**Table of minimum direct gap and electron affinity for films that contain oxygen**

For 9 films that contain oxygen I give here the minimum direct gap and electron affinity. The values come from my own calculations with rVV10, run in VASP 6.6.1. Before these calculations I relaxed the crystal structures with a different method, PBEsol.

| crystal | crystal structure | film | minimum direct gap (eV) | electron affinity (eV) |
|---|---|---|---|---|
| HfO2(100) | Pca2_1 | 7.8 Å | 3.96 | 3.4 |
| SiO2(110) | rutile | 11.9 Å | 3.87 | 4.2 |
| YNbO4(001) | P2/c | 10.5 Å | 3.69 | 3.7 |
| LiTaO3(11-20) | R3c | 10.3 Å | 3.47 | 3.4 |
| Al2O3(11-20) | R3m | 9.1 Å | 3.36 | 3.6 |
| Li2O(311) | – | 14 Å, Li at the surface | 2.73 | 1.9 |
| Ba2HfO4(001) | I4/mmm | 20.0 Å | 2.73 | 1.4 |
| TaPO5(100) | – | 10 Å, O at the surface | 2.69 | 5.1 |
| Li9AgO5(311) | – | 14 Å, Ag at the surface | 1.07 | 4.0 |

Of the crystals listed, HfO2(100) has the largest minimum direct gap, 3.96 eV, and Li9AgO5(311) the smallest, 1.07 eV. The electron affinity does not follow the minimum direct gap in any clear way here. A near match in minimum direct gap (2.73 eV for Ba2HfO4(001), 2.69 eV for TaPO5(100)) does not bring a match in electron affinity, which is 1.4 eV and 5.1 eV respectively. I compared the 3 crystals that contain lithium with the remainder. Their mean minimum direct gap is 2.42 eV, that of the others 3.38 eV.